**Table of density, shear modulus and Debye temperature for crystals that contain oxygen**

The table holds calculated density, shear modulus and Debye temperature. It covers 10 crystals that contain oxygen. The calculations used PBEsol in the unnamed code.

```
crystal,density (g/cm³),shear modulus (GPa),elastic Debye temperature (K)
HfO2 (fluorite),10.896,116,493.4
IrRuO4 (Cmmm),9.514,104,506.7
Hf3TiO8 (Immm),8.247,103,513.4
CeZr3O8 (Pm-3m),6.591,100,577.3
MgBiSbO6 (P4_2nm),6.902,75,477.9
NbVO4 (Pmn2_1),4.876,46,447.4
MgZnO2 (Cmmm),4.088,34,416.2
Y6O (P-31m),4.937,31,279.2
MgZn3Cd2O6 (P31m),5.713,31,330.1
BaCaW2O8 (I-4),6.355,26,278.5
```

The density is highest for HfO2, 10.896 g/cm³, and lowest for MgZnO2, 4.088 g/cm³. As a rule, the density is higher where the shear modulus is higher. The rule is not strict. Compare NbVO4 and BaCaW2O8. The shear modulus of NbVO4 is higher: 46 GPa against 26 GPa. But its density is lower: 4.876 g/cm³ against 6.355 g/cm³.

Some of these crystals exist only as calculations. Whether all of them can be made is not shown here.